## Films with (010) faces compared by work function and density of states near the Fermi level

Listed here are 11 films with (010) faces with their work function and density of states near the Fermi level, all calculated at the PBE level using VASP 6.6.1.

| crystal | crystal structure | film | work function (eV) | DOS within 0.2 eV of the Fermi level (states/eV per atom) |
|---|---|---|---|---|
| Pt2Ge3Pb(010) | – | 12 Å, Pb at the surface | 3.922 | 0.54 |
| La6MgIn(010) | Cm | 3.8 Å | 2.911 | 1.71 |
| NbWO4(010) | Cmmm | 14.2 Å | 4.944 | 0.49 |
| Fe5Co(010) | Cmmm | 8.0 Å | 4.801 | 0.96 |
| PtIrGe2(010) | Pmc2_1 | 12.6 Å | 4.744 | 0.24 |
| Ni3RuN(010) | C2/m | 8.9 Å | 4.891 | 0.99 |
| Ga(010) | – | 12 Å, Ga at the surface | 4.366 | 0.57 |
| TaMo(010) | Cmmm | 9.3 Å | 4.638 | 0.81 |
| YVSi2(010) | Pmc2_1 | 16.1 Å | 3.173 | 0.73 |
| TiSi(010) | Cmmm | 6.3 Å | 3.558 | 0.76 |
| TaNbCN(010) | Cm | 4.5 Å | 4.074 | 0.68 |

In this table there is no clear relation between work function and density of states near the Fermi level. For Fe5Co(010) and PtIrGe2(010) the work function is almost equal (4.801 eV, 4.744 eV), whereas the density of states near the Fermi level is 0.96 states/eV per atom for one and 0.24 states/eV per atom for the other.